Density and volume per atom of crystals that contain sulfur

For 12 crystals that contain sulfur, I calculated density and volume per atom with LDA in VASP 6.6.1, and the table collects them. Mean atomic mass in the table comes from the formula, not from the calculations. LDA usually gives volumes slightly smaller than measured, so the densities come out slightly too high.

| crystal | structure | density (g/cm³) | mean atomic mass (u) | volume per atom (Å³) |
|---|---|---|---|---|
| Li3SCl | Pm-3m | 1.6 | 17.7 | 18.0 |
| VS2 | CdI2 type | 4.1 | 38.4 | 15.4 |
| TiS | WC type | 4.7 | 40.0 | 14.0 |
| CoS | WC type | 6.4 | 45.5 | 11.8 |
| GeS | Pnma | 4.6 | 52.3 | 19.0 |
| MoS2 | CdI2 type | 5.3 | 53.4 | 16.6 |
| YS | rock salt | 5.1 | 60.5 | 19.9 |
| HfS2 | CdI2 type | 6.5 | 80.9 | 20.7 |
| SmS | zinc blende | 4.9 | 91.2 | 31.0 |
| HgS | rock salt | 9.7 | 116.3 | 19.9 |
| PbS | WC type | 7.9 | 119.6 | 25.0 |
| Tl2S | CdI2 type | 8.9 | 146.9 | 27.3 |

There is a tendency for volume per atom and mean atomic mass to rise together: where the volume per atom is larger, the mean atomic mass is usually higher too. Against the tendency, Li3SCl and CoS stand the other way round in mean atomic mass: Li3SCl has the larger volume per atom (18.0 Å³ vs. 11.8 Å³), but a mean atomic mass of 17.7 u, which is lower than 45.5 u. There is also a mismatch between SmS and PbS. With 31.0 Å³, SmS has a larger volume per atom than PbS at 25.0 Å³, and still the mean atomic mass of SmS, 91.2 u, is lower than the 119.6 u found for PbS. For CoS the volume per atom is 11.8 Å³, the smallest in the set, whereas SmS reaches 31.0 Å³, the largest.